Results of a calculation of elastic constant C13, longitudinal speed of sound, elastic constant C11 and mean nearest-neighbour distance for crystals that contain oxygen

In a series of UPET calculations with PET-OMat-S, the elastic constant C13, longitudinal speed of sound, elastic constant C11 and mean nearest-neighbour distance were determined for 13 crystals that contain oxygen, and the table summarizes the outcome.

```
crystal    structure  C13 (GPa)  longitudinal speed of sound (km/s)  C11 (GPa)  mean nearest-neighbour distance (Å)
MgO         wurtzite      85.86                               7.944      184.4                               1.9934
In2MoO6        P-31m     126.32                               6.737      295.2                               1.9986
Li2NbBiO6        R-3      88.18                               6.052      212.3                               1.9854
KNiO2          I-42d      43.95                               4.636      110.5                               2.0825
La2ScFeO6        R-3      66.22                               5.800      246.0                               2.0898
TiFeBi2O6        R-3      52.11                               4.447      170.8                               2.0908
TaSi2BiO8      I-4m2     126.31                               6.519      337.7                               1.7487
LiHf2FeO6         R3      70.85                               5.516      256.3                               2.0378
MgOsO3           R-3     127.19                               5.656      234.8                               2.0048
TaVO4        P-42_1m     144.37                               6.764      277.6                               1.9835
ScGaB2O6         R-3      91.32                               8.539      360.8                               1.5270
Mg2GeSnO6         R3      71.61                               7.062      297.6                               1.9766
Fe3TeO6           R3      72.40                               5.803      214.6                               2.0312
```

The elastic constant C11 spans a range from 110.5 GPa for KNiO2 up to 360.8 GPa for ScGaB2O6. A general tendency emerges from the data, in that a lower elastic constant C11 is usually found in crystals with a larger mean nearest-neighbour distance.

One pair that departs from this trend is La2ScFeO6 and MgO. Although the mean nearest-neighbour distance of La2ScFeO6 is larger (2.0898 Å compared with 1.9934 Å), its elastic constant C11 of 246.0 GPa is higher than the 184.4 GPa found for MgO. The comparison of MgO with Mg2GeSnO6 shows that a similar mean nearest-neighbour distance (1.9934 Å and 1.9766 Å) can go along with a distinctly different elastic constant C11 (184.4 GPa and 297.6 GPa).